Table of formation energy, density and mean nearest-neighbour distance: crystals that contain nitrogen

I computed the formation energy, density and mean nearest-neighbour distance for 10 crystals that contain nitrogen with PBEsol, using Quantum ESPRESSO 7.5, and collect the results in the following table.

```
crystal,structure,formation energy (eV/atom),density (g/cm³),mean nearest-neighbour distance (Å)
Ca2HN,P-3m1,-0.830,2.51,2.442
Sc5BN6,P3m1,-1.446,3.44,1.956
Ga3SbN2,I-4m2,-0.128,6.14,2.131
V4N,Pm-3m,-0.557,6.17,2.103
HfSi3Ge2N8,Cm,-0.755,6.34,1.870
Zr2CN,P-6m2,-1.326,7.05,2.283
TaNb2V3N6,P-6,-1.279,8.11,1.968
TaNbVCN2,Amm2,-0.917,9.50,2.059
TiWCN,Cm,-0.793,10.83,2.102
TaMoN2,P-6,-0.943,11.57,2.053
```

In this table Ga3SbN2 has the highest formation energy, -0.128 eV/atom, and Sc5BN6 the lowest, -1.446 eV/atom. I looked for a connection between the formation energy and the mean nearest-neighbour distance but see none that is clear.

Some of these crystals exist only on paper, and calculations like mine do not show which of them can be made.